### Table of crystals that contain tin with their densities

I calculated the densities for 8 crystals that contain tin with MACE-MPA-0+D3(BJ), using MACE 0.3.16, and put the results in the table below. The mean atomic mass doesn't come out of the calculations at all. It is fixed by the formula.

<table>
<tr><th>crystal</th><th>structure</th><th>density (g/cm³)</th><th>mean atomic mass (u)</th></tr>
<tr><td>GeSnSb4Te8</td><td>Cm</td><td>6.51</td><td>121</td></tr>
<tr><td>Sr3SnO</td><td>Pm-3m</td><td>4.98</td><td>80</td></tr>
<tr><td>ZrSnPb2O6</td><td>Pmm2</td><td>8.29</td><td>72</td></tr>
<tr><td>TiSnPb2O6</td><td>P4/mmm</td><td>8.65</td><td>68</td></tr>
<tr><td>Hf2SnO6</td><td>P-3m1</td><td>9.75</td><td>64</td></tr>
<tr><td>ZnCd2SnO4</td><td>Pm</td><td>6.54</td><td>59</td></tr>
<tr><td>MgSnO2</td><td>P2_1/m</td><td>4.66</td><td>44</td></tr>
<tr><td>CaSnO3</td><td>P4mm</td><td>5.09</td><td>41</td></tr>
</table>

The density ranges from 4.66 g/cm³ for MgSnO2 up to 9.75 g/cm³ for Hf2SnO6. In this set, knowing the density doesn't tell you much about the mean atomic mass. GeSnSb4Te8 and ZnCd2SnO4 have nearly the same density (6.51 g/cm³ and 6.54 g/cm³), but clearly different values of mean atomic mass: 121 u and 59 u.